For 6 crystals of space group P4/mmm that contain oxygen, the minimum direct gaps given in the table were obtained from WC calculations performed with ABINIT. Prior to these calculations, all structures were relaxed with r2SCAN. Unlike the other columns, the mean atomic mass was obtained from the formula rather than from the calculations.

```
crystal    mean atomic mass (u)  minimum direct gap (eV)
BaSrZr2O6                    50                     3.46
Sr2TiSnO6                    44                     2.31
Sr2HfTiO6                    50                     2.11
BaSrTi2O6                    42                     2.04
HfTiO4                       48                     1.38
HfSnO4                       60                     0.88
```

The mean atomic mass does not follow the minimum direct gap in any evident way across this set. The minimum direct gap is largest for BaSrZr2O6 (3.46 eV) and smallest for HfSnO4 (0.88 eV). Averaged over the 3 crystals that contain hafnium, the minimum direct gap is 1.46 eV, compared with 2.60 eV for the others.